**Ionisation energy, minimum direct gap and electron affinity computed for a set of films that contain gallium**

Below are the ionisation energy, minimum direct gap and electron affinity of 11 films that contain gallium. They were calculated with Quantum ESPRESSO, using PBE+D3(BJ). These calculations started from structures that had already been relaxed with PBEsol.

| crystal | crystal structure | film | ionisation energy (eV) | minimum direct gap (eV) | electron affinity (eV) |
|---|---|---|---|---|---|
| LiGaS2(11-20) | – | 8 Å, S at the surface | 6.1 | 2.15 | 3.93 |
| Li2Ga2SeS3(11-20) | – | 8 Å, Se at the surface | 6.0 | 2.00 | 3.99 |
| Li2Ga2TeS3(11-20) | – | 8 Å, Te at the surface | 5.8 | 1.73 | 4.04 |
| Li2Ga2S3O(11-20) | – | 8 Å, O at the surface | 5.8 | 2.29 | 3.48 |
| GaN(110) | zinc blende | 11.1 Å | 5.7 | 1.63 | 4.15 |
| Al2GaAs2P(11-20) | P3m1 | 4.0 Å | 5.6 | 2.01 | 3.70 |
| GaInP2(100) | Pmn2_1 | 6.0 Å | 5.3 | 0.66 | 4.68 |
| Ga2PN(11-20) | P3m1 | 7.0 Å | 5.3 | 1.13 | 4.18 |
| GaAlSb2(11-20) | P3m1 | 8.7 Å | 4.9 | 1.27 | 3.94 |
| AlGaSbAs(11-20) | R3m | 8.3 Å | 4.9 | 1.11 | 4.08 |
| GaInSbN(11-20) | P3m1 | 7.7 Å | 4.5 | 0.36 | 4.31 |

Li2Ga2S3O(11-20) had the largest minimum direct gap in the table (2.29 eV), and GaInSbN(11-20) had the smallest minimum direct gap (0.36 eV). A larger electron affinity generally went together with a smaller minimum direct gap. Against this tendency, the minimum direct gap of Li2Ga2TeS3(11-20) (1.73 eV) was larger than that of GaAlSb2(11-20) (1.27 eV), even though its electron affinity was larger (4.04 eV against 3.94 eV). The 4 crystals that contain sulfur had a mean minimum direct gap of 2.04 eV, the others one of 1.17 eV. The electron affinity of LiGaS2(11-20) (3.93 eV) was close to that of GaAlSb2(11-20) (3.94 eV). Their minimum direct gap, however, was clearly different, at 2.15 eV and 1.27 eV.